Results for crystals that contain nitrogen: minimum direct gaps

The following 10 crystals that contain nitrogen are shown with minimum direct gaps. The calculations used HSE06@PBE and were run in GPAW 26.7.0. The structures were relaxed with PBE before these calculations. Unlike the other values, the mean atomic mass follows directly from the formula. Whether every crystal here can be made is not shown by such calculations. Some exist only on paper.

```
crystal	structure	mean atomic mass (u)	minimum direct gap (eV)
BN	wurtzite	12.41	9.90
Al3BN4	Pm	18.47	5.52
ZnAl6SiN8	Pm	22.96	5.18
Al5Ga3N8	P-4	28.51	4.32
GaAlN2	P-4m2	31.18	3.95
GaAlN2	R3m	31.18	3.80
Si2GeN4	R3m	26.40	3.79
NaAgN2O4	Cm	27.86	3.63
ZrHgN2	R-3m	79.96	1.87
YAl3In4N8	Cm	46.32	1.85
```

The minimum direct gap is largest for BN (9.90 eV) and smallest for YAl3In4N8 (1.85 eV). Where the mean atomic mass is higher, the minimum direct gap is mostly smaller.

Not every pair fits. For GaAlN2 (P-4m2) the mean atomic mass is 31.18 u, for NaAgN2O4 it is 27.86 u, so GaAlN2 (P-4m2) has the higher mean atomic mass. Its minimum direct gap, 3.95 eV, is still larger than that of NaAgN2O4, 3.63 eV. Al5Ga3N8 and Si2GeN4 likewise do not follow the tendency. With 28.51 u, the mean atomic mass of Al5Ga3N8 is higher than the 26.40 u of Si2GeN4. Its minimum direct gap of 4.32 eV is nonetheless larger than 3.79 eV.